**Band gap and ionisation energy in a set of films with (0001) faces**

For 9 films with (0001) faces, the band gap and ionisation energy were calculated with PBE0@PBE, using GPAW 26.7.0, and are listed in the table. All geometries had been relaxed with PBE prior to the calculations reported here.

```
crystal        crystal structure                    film  band gap (eV)  ionisation energy (eV)
Li3Sb(0001)             P6_3/mmc                  12.5 Å          1.986                   3.805
SiGe(0001)                  R-3m         6.5 Å, H-capped          2.669                   5.492
GaInO3(0001)                 R-3                  19.1 Å          3.726                   7.839
YIn3O6(0001)                   –  10 Å, Y at the surface          3.925                   5.291
Si5S2O8(0001)                  –   9 Å, S at the surface          4.904                   8.368
AlGaO3(0001)                 R-3                   8.9 Å          6.016                   8.238
La2O3(0001)                P-3m1                   6.2 Å          6.136                   7.139
SiO2(0001)                P3_121                   9.2 Å          6.271                  10.171
Al2O3(0001)                 R-3c                   6.6 Å          7.344                   8.565
```

Of all entries, Li3Sb(0001) shows the smallest band gap, 1.986 eV, while Al2O3(0001) shows the largest, 7.344 eV. As a rule, the band gap is larger where the ionisation energy is higher, though the trend is not strict. The trend does not hold for Si5S2O8(0001) and La2O3(0001). Although Si5S2O8(0001) has a higher ionisation energy (8.368 eV versus 7.139 eV), its band gap is smaller, at 4.904 eV compared with 6.136 eV.